## Films that contain chlorine: electron affinity, minimum direct gap and ionisation energy

For 10 films that contain chlorine we compute the electron affinity, minimum direct gap and ionisation energy with PBE, using CP2K 2026.2, and collect the results in the table below. The geometries rest on PBEsol, with which we relax each crystal before the calculations reported here.

| crystal | crystal structure | film | electron affinity (eV) | minimum direct gap (eV) | ionisation energy (eV) |
|---|---|---|---|---|---|
| Li2BrCl(11-20) | P3m1 | 4.0 Å | 2.09 | 5.663 | 7.6 |
| NaLiCl2(110) | P4/mmm | 10.7 Å | 1.35 | 5.447 | 6.8 |
| RbCl(001) | rock salt | 16.4 Å | 1.14 | 4.824 | 6.0 |
| Li4BrCl3(010) | C2/m | 5.5 Å | 1.94 | 4.321 | 6.2 |
| LaCl3(0001) | P6_3/m | 6.5 Å | 2.69 | 4.200 | 6.8 |
| RbK5Cl6(010) | C2/m | 6.7 Å | 1.59 | 4.062 | 5.7 |
| BaCSNCl(010) | P2_1/m | 9.1 Å | 1.71 | 4.052 | 5.7 |
| BaHCl(100) | P4/nmm | 4.3 Å | 1.53 | 4.015 | 5.4 |
| Rb2CdCl4(100) | I4/mmm | 13.0 Å | 3.05 | 3.438 | 6.3 |
| Na3Ag2Cl5(010) | Immm | 5.5 Å | 2.98 | 2.344 | 5.3 |

Among these crystals, Li2BrCl(11-20) has the largest minimum direct gap, 5.663 eV, and Na3Ag2Cl5(010) the smallest, 2.344 eV. The table shows a general tendency for the ionisation energy to rise as the minimum direct gap rises. One exception concerns RbK5Cl6(010) and Rb2CdCl4(100): RbK5Cl6(010) has the larger minimum direct gap, 4.062 eV compared with 3.438 eV, but its ionisation energy, 5.7 eV, is lower than the 6.3 eV of Rb2CdCl4(100). For the 3 crystals that contain lithium, the minimum direct gap averages 5.144 eV. The remaining crystals average 3.848 eV.